The values in the table are computed ones: the formation energy and band gap of 6 crystals that contain phosphorus, from PBEsol runs in SIESTA 5.4.2. The mean atomic mass is not a calculated property here. It is taken straight from the composition given by the formula.

```
crystal           formation energy (eV/atom)  mean atomic mass (u)  band gap (eV)
TaVP2 (Imm2)                           −0.95                    73           0.00
PtP2 (Pa-3)                            −0.75                    86           1.14
Mg3SbP (Pmm2)                          −0.41                    45           0.29
Na2Mn2AsP (P4mm)                       −0.43                    44           0.22
SrSnP (P4/nmm)                         −0.83                    79           0.00
In5P3N2 (Imm2)                         −0.08                    70           0.00
```

Taken side by side, the band gap and the formation energy of these crystals scatter without a clear pattern.